# Crystals that contain aluminium: Fermi velocities

This table gives calculated values of Fermi velocities for 14 crystals that contain aluminium. The calculations were done with PBEsol in FLEUR. Unlike the other columns, the mean atomic mass is simply worked out from the formula of each crystal.

```
crystal    structure  mean atomic mass (u)  mean Fermi velocity (×10⁵ m/s)
Al3Cu     Cu3Au type                 36.12                           12.76
Al3In           Cmmm                 48.94                           11.46
AlCuAu2        I-4m2                121.12                            9.29
Al2CuAg          R3m                 56.34                            9.03
LiAl2Rh      Heusler                 40.95                            8.17
YAl3      Cu3Au type                 42.46                            7.80
ScAlAu2      Heusler                116.47                            7.04
AlFeCo2      Heusler                 50.17                            5.99
AlSbN2          R-3m                 44.19                            5.44
AlGaFePd        P4mm                 64.74                            5.29
BaAlGe         P-6m2                 78.98                            4.34
TaAl2Ir        I-4m2                106.78                            3.48
TiAlNi2      Heusler                 48.06                            3.07
TiAlCu          I4mm                 46.13                            2.98
```

The Fermi velocity ranges from 2.98 ×10⁵ m/s for TiAlCu up to 12.76 ×10⁵ m/s for Al3Cu. Sorting the table by mean atomic mass does not put the Fermi velocity into any recognisable order. Compare Al3In with TiAlNi2. Their mean atomic mass is almost identical, at 48.94 u and 48.06 u, yet the Fermi velocity is 11.46 ×10⁵ m/s for Al3In and 3.07 ×10⁵ m/s for TiAlNi2.